**Results for films with (001) faces: surface energy and mean nearest-neighbour distance**

All values in the table were calculated with MEAM using LAMMPS 22 Jul 2025. They cover the surface energy and mean nearest-neighbour distance of 12 films with (001) faces.

```
crystal      crystal structure    film  surface energy (J/m²)  mean nearest-neighbour distance (Å)
TiN(001)             rock salt  18.8 Å                    1.3                               2.0964
FeCo(001)                 Imma  16.1 Å                    2.5                               2.4334
Fe2Co3(001)             I4/mmm   7.1 Å                    2.7                               2.4452
Fe4Co(001)              I4/mmm  14.3 Å                    2.5                               2.4679
Ni3Pt(001)                C2/m   8.5 Å                    1.7                               2.4801
Cu4Pt(001)                Immm  19.5 Å                    1.4                               2.5388
Cu2Pt(001)              I4/mmm   9.8 Å                    1.2                               2.5709
NiPd(001)                 C2/m   8.6 Å                    1.8                               2.5710
PtMo(001)                 Pmma  19.6 Å                    2.1                               2.7238
Ti2Pd3(001)               Cmcm   4.6 Å                    2.0                               2.7286
Pd(001)                    fcc  13.6 Å                    1.7                               2.7334
Pt(001)                    fcc  21.8 Å                    2.3                               2.7585
```

Sorting by surface energy leaves the mean nearest-neighbour distance without a recognizable pattern.